The following table gives the degree of spin polarisation near the Fermi level and density of states near the Fermi level for 6 crystals of three elements. These values come from rVV10 calculations carried out in VASP. The calculations start from structures previously relaxed with PBE+D3(BJ). No calculation enters the mean atomic mass, which is fixed by the chemical formula.

```
crystal	structure	degree of spin polarisation (%)	DOS within 0.2 eV of the Fermi level (states/eV per atom)	mean atomic mass (u)
MoSbF	P-6m2	45	0.78	78.9
MoPF	P-6m2	38	0.80	48.6
MoAsF	P-6m2	40	0.74	63.3
VSnS4	P2/m	59	0.46	49.6
VSnTe4	P3m1	52	0.76	113.3
ReTeSe	P-6m2	14	0.86	130.9
```

A higher degree of spin polarisation near the Fermi level is, in most cases, accompanied by a lower density of states near the Fermi level. Compared with MoAsF, MoSbF has a higher degree of spin polarisation near the Fermi level (45 % against 40 %) but a higher density of states near the Fermi level (0.78 states/eV per atom against 0.74 states/eV per atom), contrary to the trend.

The degree of spin polarisation near the Fermi level is highest for VSnS4 (59 %) and lowest for ReTeSe (14 %). Along the series MoPF 38 %, MoAsF 40 %, MoSbF 45 %, each step down the group raises the degree of spin polarisation near the Fermi level.